### Minimum optical phonon frequency and volume per atom across a set of crystals of space group R3m that contain lead

Below, minimum optical phonon frequency and volume per atom for 8 crystals of space group R3m that contain lead. All of it was calculated in UPET at the PET-OMat-S level.

| crystal | min. optical phonon at Γ (cm⁻¹) | volume per atom (Å³) |
|---|---|---|
| HgPbTe2 | 12 | 42.6 |
| Hg3PbTe2Se2 | −69 | 28.2 |
| Ge3Sn2Pb2C | 24 | 28.2 |
| Zn2Pb3Se2S3 | −37 | 26.7 |
| Mg2Pb3Se2S3 | 35 | 24.3 |
| ScPb3B3 | 25 | 23.3 |
| Si7Pb | 45 | 22.6 |
| Si8PbC | 25 | 20.0 |

The largest volume per atom belongs to HgPbTe2, at 42.6 Å³, and the smallest volume per atom to Si8PbC, at 20.0 Å³. A larger volume per atom usually comes with a lower minimum optical phonon frequency here, with some exceptions. HgPbTe2 breaks this: its volume per atom is larger than that of Hg3PbTe2Se2, 42.6 Å³ against 28.2 Å³, yet its minimum optical phonon frequency is higher, 12 cm⁻¹ against −69 cm⁻¹. In this table, a negative phonon frequency stands for an imaginary one. An imaginary frequency means the structure is not stable in this form.